**Computed minimum direct gap and volume per atom for crystals that contain lanthanum**

Listed below are 15 crystals that contain lanthanum together with their minimum direct gap and volume per atom. These values were obtained from PBEsol calculations in Quantum ESPRESSO. The mean atomic mass listed in the table is obtained from the formula and not from the calculations.

<table>
<tr><th>crystal</th><th>structure</th><th>minimum direct gap (eV)</th><th>mean atomic mass (u)</th><th>volume per atom (Å³)</th></tr>
<tr><td>La2ZnNiO6</td><td>R-3</td><td>1.04</td><td>50</td><td>11.4</td></tr>
<tr><td>LaZnPO</td><td>R-3m</td><td>1.14</td><td>63</td><td>17.9</td></tr>
<tr><td>LaYIn2O6</td><td>P3m1</td><td>1.66</td><td>55</td><td>13.3</td></tr>
<tr><td>LaScS3</td><td>P3m1</td><td>1.88</td><td>56</td><td>22.3</td></tr>
<tr><td>LaNbO4</td><td>P-4m2</td><td>2.05</td><td>49</td><td>12.3</td></tr>
<tr><td>SrLa2TiO6</td><td>R32</td><td>2.25</td><td>51</td><td>16.9</td></tr>
<tr><td>LaAgF4</td><td>R-3m</td><td>2.36</td><td>54</td><td>16.0</td></tr>
<tr><td>Li2LaAlO4</td><td>C2/m</td><td>3.06</td><td>30</td><td>12.6</td></tr>
<tr><td>La2ScAlO6</td><td>Fm-3m</td><td>3.16</td><td>45</td><td>11.8</td></tr>
<tr><td>Ba2LaTaO6</td><td>Fm-3m</td><td>3.51</td><td>69</td><td>16.2</td></tr>
<tr><td>LaAlO3</td><td>cubic perovskite</td><td>3.54</td><td>43</td><td>10.8</td></tr>
<tr><td>La2O3</td><td>R-3c</td><td>3.99</td><td>65</td><td>17.2</td></tr>
<tr><td>La2YScBe4O10</td><td>P1</td><td>4.27</td><td>34</td><td>10.7</td></tr>
<tr><td>LaYO3</td><td>P3m1</td><td>4.36</td><td>55</td><td>14.7</td></tr>
<tr><td>LaOF</td><td>half-Heusler</td><td>5.03</td><td>58</td><td>15.4</td></tr>
</table>

The values of volume per atom do not follow those of minimum direct gap in any recognizable pattern here. The largest minimum direct gap in the table belongs to LaOF (5.03 eV). The smallest belongs to La2ZnNiO6 (1.04 eV). Despite closely similar values of minimum direct gap (3.51 eV for Ba2LaTaO6, 3.54 eV for LaAlO3), the volume per atom is 16.2 Å³ for Ba2LaTaO6 and 10.8 Å³ for LaAlO3.